This table collects calculated change in volume per atom, maximum gap near the Fermi level and distance to the site's neighbours for 8 point defects in crystals that contain calcium, obtained with r2SCAN in the unnamed code.

| crystal | crystal structure | defect | change in volume (%) | max. gap near the Fermi level (eV) | mean distance to neighbours (Å) |
|---|---|---|---|---|---|
| CaCO3 | R-3c | N-doped, cell of 40 atoms | 0.6 | 3.389 | 1.310 |
| CaF2 | fluorite | 25% Ba | 11.7 | 7.178 | 2.573 |
| Ca2SiO4 | I4/mmm | 2.78% Se | 4.7 | 4.205 | 2.210 |
| CaHf2PbO6 | Imm2 | Sr-doped, cell of 40 atoms | 0.8 | 3.851 | 2.560 |
| Ca5P8 | C2/m | K-doped, cell of 26 atoms | 2.0 | 1.440 | 3.183 |
| Ca2AuN | Cmcm | 12.5% Ti | -3.1 | 0.278 | 1.860 |
| BaCaW2O8 | I-4 | Y-doped, cell of 48 atoms | -1.2 | 3.946 | 2.434 |
| Ca3GeS | Pnma | 25% N | -4.8 | 0.966 | 2.465 |

Among these crystals, the maximum gap near the Fermi level is largest for CaF2 with 25% Ba (7.178 eV) and smallest for Ca2AuN with 12.5% Ti (0.278 eV). The maximum gap near the Fermi level and the change in volume per atom tend to rise together across the table. Compared with K-doped Ca5P8, Y-doped BaCaW2O8 goes against the tendency. Its maximum gap near the Fermi level is larger (3.946 eV against 1.440 eV), but its change in volume per atom is smaller (-1.2 % against 2.0 %).